### Notes on surface energy and mean nearest-neighbour distance of films that contain palladium

I used UPET 0.3.1 with PET-OMat-S to calculate the surface energy and mean nearest-neighbour distance of the 12 films that contain palladium in this table.

```
crystal        crystal structure    film  surface energy (J/m²)  mean nearest-neighbour distance (Å)
Co6Pd(100)                  C2/m   7.8 Å                   2.51                                 2.38
HfPdSi(001)                 Pnma   3.8 Å                   2.00                                 2.51
TiPdGe(10-10)              P-62m  15.4 Å                   1.56                                 2.56
FePd3(111)            Cu3Au type   6.7 Å                   1.46                                 2.68
PdIrGe2(010)              Pmc2_1   6.2 Å                   1.31                                 2.45
ZrPd7As2(100)             I4/mmm   6.1 Å                   1.21                                 2.58
TiPdSi2(100)              Pmn2_1   7.8 Å                   1.16                                 2.51
PdGe(001)                   Pnma   6.3 Å                   0.95                                 2.51
Li2AlPd(110)               F-43m   6.5 Å                   0.90                                 2.57
NaPd3(100)                I4/mmm   5.9 Å                   0.86                                 2.74
Al2AgPd(110)             Heusler   4.4 Å                   0.75                                 2.65
K2PdC2(11-20)              P-3m1   7.8 Å                   0.32                                 2.06
```

Set side by side, the mean nearest-neighbour distances and surface energies of these crystals show no clear pattern. Of all entries, NaPd3(100) comes out with the largest mean nearest-neighbour distance (2.74 Å). The smallest mean nearest-neighbour distance is that of K2PdC2(11-20), at 2.06 Å.